Below are 7 crystals that contain aluminium with their mean nearest-neighbour distance, elastic constant C33, Poisson's ratio and Debye temperature. All values were calculated with PBE using the unnamed plane-wave code.

| crystal | structure | mean nearest-neighbour distance (Å) | C33 (GPa) | Poisson's ratio | elastic Debye temperature (K) |
|---|---|---|---|---|---|
| Al2SbAs | P3m1 | 2.54 | 120.9 | 0.258 | 318.8 |
| LuAlGa2O6 | R3 | 1.95 | 253.8 | 0.305 | 508.1 |
| TiAl3 | I4/mmm | 2.76 | 210.6 | 0.184 | 654.5 |
| Al2InCuO4 | P-6m2 | 1.96 | 449.8 | 0.271 | 576.6 |
| Hf2AlCuO6 | R3 | 1.99 | 234.8 | 0.335 | 417.5 |
| AlBN2 | P3m1 | 1.66 | 656.2 | 0.255 | 1076.3 |
| Sc3AlN4 | I4/mmm | 2.16 | 394.4 | 0.199 | 903.1 |

The mean nearest-neighbour distance and the elastic constant C33 broadly run in opposite directions: crystals with a larger mean nearest-neighbour distance generally have a lower elastic constant C33. For TiAl3 and Al2SbAs the order is different: TiAl3 has the larger mean nearest-neighbour distance (2.76 Å versus 2.54 Å), while its elastic constant C33 (210.6 GPa) is higher than that of Al2SbAs (120.9 GPa).

TiAl3 has the largest mean nearest-neighbour distance (2.76 Å), while AlBN2 has the smallest mean nearest-neighbour distance (1.66 Å). Al2InCuO4 (1.96 Å) and Hf2AlCuO6 (1.99 Å) differ little in mean nearest-neighbour distance. Their elastic constant C33, however, is 449.8 GPa and 234.8 GPa respectively. These results say nothing about whether every crystal listed can be made, and some of them exist only on paper.